A table of mean nearest-neighbour distance and density for crystals of four elements

Here are the mean nearest-neighbour distance and density I calculated for 17 crystals of four elements, using PET-OMAD-S as implemented in UPET. I included the mean atomic mass, though it comes from the formula alone and not from the calculations.

\begin{tabular}{lrrr}
\hline
crystal & mean atomic mass (u) & mean nearest-neighbour distance (Å) & density (g/cm³) \\
\hline
Li2AlBS4 (I-4) & 22.5 & 2.0970 & 2.185 \\
Na2Mg2SeC (Pmm2) & 30.9 & 2.4527 & 2.367 \\
CaZnC2O6 (R-3) & 22.5 & 1.4782 & 3.514 \\
ScAl2Ga2N5 (R3m) & 30.8 & 1.9317 & 4.428 \\
Na2HgSI (P4/mmm) & 81.1 & 2.8400 & 4.547 \\
RbSn2AsBr2 (P-6m2) & 92.9 & 3.1122 & 4.972 \\
AlGa3P2N2 (I4/mmm) & 40.8 & 2.3438 & 5.199 \\
YScGa4N6 (Cm) & 41.4 & 1.9814 & 5.422 \\
Ag2BiPS4 (C2/m) & 73.0 & 2.5915 & 6.392 \\
AlGaAu2Se4 (I-4) & 100.8 & 2.4612 & 6.961 \\
Au2SnPbTe4 (I-4) & 153.8 & 2.7844 & 7.241 \\
Ta2Zn3CdN6 (C2) & 62.9 & 1.9908 & 8.766 \\
HfNb2Mo3N6 (P3m1) & 61.3 & 2.1890 & 9.826 \\
TiTa7Al2C6 (P3m1) & 90.0 & 2.2556 & 11.950 \\
NbW2CN2 (P3m1) & 83.4 & 2.1643 & 13.325 \\
PtIrRuMo3 (Amm2) & 129.4 & 2.7140 & 14.688 \\
TaWCN (Cm) & 97.7 & 2.1696 & 15.428 \\
\hline
\end{tabular}

The density ranges from 2.185 g/cm³ for Li2AlBS4 up to 15.428 g/cm³ for TaWCN. The mean atomic mass follows the density fairly well, in the sense that crystals whose density is higher mostly have a higher mean atomic mass too. An example that does not follow the pattern is HfNb2Mo3N6, whose density of 9.826 g/cm³ exceeds the 4.972 g/cm³ of RbSn2AsBr2, while the mean atomic mass of HfNb2Mo3N6 (61.3 u) is lower than that of RbSn2AsBr2 (92.9 u). RbSn2AsBr2 is the less dense of the two even though its atoms are heavier, because they take up more room, 31.0 Å³ per atom against 10.4 Å³ for HfNb2Mo3N6. Since density is the mean atomic mass divided by the volume per atom, this accounts for it entirely. The mean density is 12.048 g/cm³ for the 3 crystals that contain tantalum and 6.505 g/cm³ for all the others.